For 14 crystals with the half-Heusler structure, the elastic constant C44 and lattice parameter a were calculated with PET-OMAD-S using UPET and are given below.

```
crystal  C44 (GPa)  a (Å)
TiAlAu       78.64  6.045
TiPtGe       77.64  5.917
ZrCoAs       76.22  5.781
TiPdGe       68.48  5.882
NbRuSb       59.85  6.122
ScAuSi       59.20  6.121
ScAuGe       56.71  6.197
ScAuSn       55.20  6.415
ScPdSb       52.99  6.292
ZrCoBi       52.15  6.138
LiZnSb       31.41  6.295
LiCdBi       22.65  6.795
YZnPb         8.58  6.660
InAuBi        0.82  6.778
```

Among the crystals listed, TiAlAu has the highest elastic constant C44, at 78.64 GPa, and InAuBi the lowest, at 0.82 GPa. In most cases, the lattice parameter a is smaller where the elastic constant C44 is higher. The tendency is not followed by TiAlAu and ZrCoAs. Although the elastic constant C44 of TiAlAu is higher (78.64 GPa against 76.22 GPa), its lattice parameter a is larger than that of ZrCoAs (6.045 Å against 5.781 Å). A mean elastic constant C44 of 74.92 GPa is found for the 3 crystals that contain titanium. The others average 43.25 GPa.